For 12 crystals that contain strontium, the density, volume per atom and band gap were calculated with PBE using Quantum ESPRESSO 7.5, and the results are collected in the following table.

| crystal | structure | density (g/cm³) | volume per atom (Å³) | band gap (eV) |
|---|---|---|---|---|
| SrCaMo2O8 | I-4 | 4.346 | 14.251 | 3.55 |
| SrMg2Sb2 | P-3m1 | 4.115 | 30.649 | 1.00 |
| Sr2Li2Mg2O5 | P-3m1 | 3.982 | 12.045 | 3.29 |
| Sr2ZrO4 | I4/mmm | 4.974 | 15.760 | 3.21 |
| SrMgTa2N4 | I-4m2 | 9.075 | 12.120 | 0.00 |
| Sr2SnPbO6 | Fm-3m | 6.754 | 14.681 | 0.00 |
| Sr2TiRuO6 | P4/mmm | 5.690 | 12.262 | 0.00 |
| Sr2Fe2O5 | P4/mmm | 5.297 | 12.780 | 0.00 |
| SrPt5 | P6/mmm | 15.426 | 19.072 | 0.00 |
| Sr2NiIrO6 | I4/m | 6.997 | 12.392 | 0.00 |
| Sr2ScTaO6 | P4/mmm | 6.100 | 13.533 | 1.47 |
| SrSnO3 | P4/mbm | 6.145 | 13.746 | 1.44 |

In this set, SrMg2Sb2 stands at the top in volume per atom, with 30.649 Å³, and Sr2Li2Mg2O5 at the bottom, with 12.045 Å³. The volume per atom does not follow the band gap in any evident way here. Averaged over the 9 crystals that contain oxygen, the volume per atom is 13.494 Å³. For the remaining crystals the mean is 20.614 Å³.